Calculated outward shift of the neighbours, maximum shift of a host atom and defect formation energy for hafnium vacancies in crystals that contain nitrogen

Below are 11 hafnium vacancies in crystals that contain nitrogen. Their outward shift of the neighbours, maximum shift of a host atom and defect formation energy come from PET-MAD-S 1.6 calculations carried out in UPET 0.3.1.

<table>
<tr><th>crystal</th><th>crystal structure</th><th>defect</th><th>mean outward shift of neighbours (Å)</th><th>max. shift of a host atom (Å)</th><th>defect formation energy (eV)</th></tr>
<tr><td>Hf2CN</td><td>C2/m</td><td>Hf vacancy (site 1 of 3), cell of 23 atoms</td><td>0.1</td><td>0.174</td><td>6.17</td></tr>
<tr><td>HfNbCN</td><td>R3m</td><td>Hf vacancy, cell of 27 atoms</td><td>0.1</td><td>0.164</td><td>4.31</td></tr>
<tr><td>ZrHfN2</td><td>P-6m2</td><td>Hf vacancy, cell of 35 atoms</td><td>0.1</td><td>0.141</td><td>4.08</td></tr>
<tr><td>Hf4CN2</td><td>I4/mmm</td><td>Hf vacancy (5-fold site), cell of 34 atoms</td><td>0.1</td><td>0.121</td><td>3.93</td></tr>
<tr><td>ZrHfTiN3</td><td>P3m1</td><td>Hf vacancy, cell of 23 atoms</td><td>0.1</td><td>0.119</td><td>2.65</td></tr>
<tr><td>Zr2Hf2CN2</td><td>R3m</td><td>Hf vacancy (6-fold site), cell of 27 atoms</td><td>0.1</td><td>0.118</td><td>4.94</td></tr>
<tr><td>Hf2TiCN2</td><td>P-3m1</td><td>Hf vacancy, cell of 23 atoms</td><td>0.1</td><td>0.117</td><td>5.34</td></tr>
<tr><td>Hf4BN3</td><td>Pm-3m</td><td>Hf vacancy (next to 6 N), cell of 31 atoms</td><td>0.1</td><td>0.116</td><td>2.59</td></tr>
<tr><td>Zr2HfN3</td><td>P-3m1</td><td>Hf vacancy, cell of 23 atoms</td><td>0.1</td><td>0.115</td><td>2.54</td></tr>
<tr><td>ZrHf5N6</td><td>P2/m</td><td>Hf vacancy (site 3 of 3), cell of 23 atoms</td><td>0.1</td><td>0.101</td><td>1.76</td></tr>
<tr><td>ZrHf3N4</td><td>Pm-3m</td><td>Hf vacancy, cell of 31 atoms</td><td>0.1</td><td>0.071</td><td>1.81</td></tr>
</table>

The defect formation energy and the maximum shift of a host atom tend to rise together: a higher defect formation energy usually means a larger maximum shift of a host atom. For the Hf vacancy in Hf2TiCN2 and the Hf vacancy in ZrHfN2, the defect formation energy is 5.34 eV and 4.08 eV, and the maximum shift of a host atom is 0.117 Å and 0.141 Å. Here the crystal with the higher defect formation energy has the smaller maximum shift of a host atom, against the tendency. The largest maximum shift of a host atom belongs to the Hf vacancy in Hf2CN, at 0.174 Å. The smallest belongs to the Hf vacancy in ZrHf3N4, at 0.071 Å. Averaged over the 5 crystals that contain carbon, the maximum shift of a host atom is 0.139 Å. For the remaining crystals the mean is 0.111 Å.